Here are 7 crystals that contain cadmium with their density, mean nearest-neighbour distance and formation energy, calculated with MACE-MPA-0 using MACE 0.3.16. Keep in mind that the mean atomic mass comes from the formula, not from the calculations.

\begin{tabular}{lrrrrr}
\hline
crystal & structure & density (g/cm³) & mean nearest-neighbour distance (Å) & formation energy (eV/atom) & mean atomic mass (u) \\
\hline
Mg2Zn5CdO8 & P1 & 4.98 & 2.00 & -1.81 & 38.49 \\
Cd3TeSe2 & Cmc2\_1 & 5.33 & 2.73 & -0.58 & 103.80 \\
CdO & P6\_3mc & 6.24 & 2.23 & -1.14 & 64.20 \\
ZnCd3O4 & Imm2 & 6.46 & 2.18 & -1.19 & 58.33 \\
CdAu2SiSe4 & I-4 & 6.74 & 2.45 & -0.25 & 106.29 \\
TbGaCd2 & Heusler & 8.27 & 3.09 & -0.20 & 113.37 \\
Hf4AlCdC2 & P-6m2 & 10.62 & 2.47 & -0.68 & 109.67 \\
\hline
\end{tabular}

In terms of formation energy, the range runs from -1.81 eV/atom for Mg2Zn5CdO8 up to -0.20 eV/atom for TbGaCd2. Crystals with a larger mean nearest-neighbour distance mostly have a higher formation energy as well, though not in every case. Cd3TeSe2 doesn't follow this. Its mean nearest-neighbour distance is larger than that of CdAu2SiSe4 (2.73 Å against 2.45 Å), yet its formation energy, -0.58 eV/atom, is lower than the -0.25 eV/atom of CdAu2SiSe4. On average, the formation energy is -1.38 eV/atom for the 3 crystals that contain oxygen and -0.43 eV/atom for the others.